Mean nearest-neighbour distance, minimum optical phonon frequency, maximum zone-centre phonon frequency without LO shift and formation energy of crystals that contain boron

This entry recorded the mean nearest-neighbour distance, minimum optical phonon frequency, maximum zone-centre phonon frequency without LO shift and formation energy of 7 crystals that contain boron. All values were calculated at the PET-OMAD-S level with UPET 0.3.1.

| crystal | structure | mean nearest-neighbour distance (Å) | min. optical phonon at Γ (cm⁻¹) | max. phonon at Γ, no LO shift (cm⁻¹) | formation energy (eV/atom) |
|---|---|---|---|---|---|
| MoB4 | Immm | 1.8740 | 388.5 | 837.00 | -0.2006 |
| InSiB | P6_3/mmc | 2.3861 | -47.4 | 783.35 | 0.3245 |
| AlInBN3 | P3m1 | 1.7594 | 103.8 | 1102.90 | -0.4609 |
| B5SbP6 | Cm | 1.9810 | 71.8 | 836.91 | -0.1131 |
| Li4BN2Cl | P4/mmm | 1.8697 | 173.8 | 1656.36 | -0.9026 |
| In4B2Sb3P3 | P3m1 | 2.3841 | 23.5 | 664.63 | 0.1154 |
| In2B2SbAs2P | C2 | 2.1955 | 74.9 | 657.42 | 0.0556 |

Of the crystals listed, InSiB had the largest mean nearest-neighbour distance, 2.3861 Å, and AlInBN3 had the smallest mean nearest-neighbour distance, 1.7594 Å. A higher formation energy mostly went together with a larger mean nearest-neighbour distance. Not every crystal followed this tendency. AlInBN3, with a formation energy of -0.4609 eV/atom, had a higher formation energy than Li4BN2Cl (-0.9026 eV/atom), yet its mean nearest-neighbour distance of 1.7594 Å was smaller than the 1.8697 Å of Li4BN2Cl.

Negative numbers in the phonon table denoted imaginary frequencies. Their presence meant that the structure was not stable in this form.